Crystals that contain indium: elastic constant C11 and effective electron mass

This table lists the elastic constant C11 and effective electron mass of 9 crystals that contain indium, calculated with vdW-DF-cx in SIESTA.

```
crystal     structure  C11 (GPa)  electron mass (mₑ)
Sc2GaInS6          R3        125                1.13
ScInN2           R-3m        375                0.66
Sc2AlInN4      P4/mmm        406                0.29
Sc2GaInSe6         R3        100                0.25
GaInS2            R3m         87                0.15
GaInS2          P-6m2         88                0.15
GaInS2         P6_3mc         86                0.15
GaInSe2           R3m         75                0.07
InP          wurtzite        106                0.04
```

The elastic constant C11 and the effective electron mass broadly increase together: where the elastic constant C11 is higher, the effective electron mass is usually larger. One case that departs from this is InP, whose elastic constant C11 of 106 GPa exceeds the 87 GPa of GaInS2 (R3m), while its effective electron mass of 0.04 mₑ is smaller than the 0.15 mₑ of GaInS2 (R3m). Sc2AlInN4 and Sc2GaInS6 also do not follow the tendency. The elastic constant C11 of Sc2AlInN4 is 406 GPa and that of Sc2GaInS6 is 125 GPa, so Sc2AlInN4 has the higher elastic constant C11. Its effective electron mass, however, is 0.29 mₑ, which is smaller than the 1.13 mₑ of Sc2GaInS6. The mean elastic constant C11 is 94 GPa for the 6 crystals that contain gallium and 296 GPa for the rest of the table.

Not every crystal listed here has necessarily been made, and calculations of this kind cannot establish whether it can be. Some are known only on paper.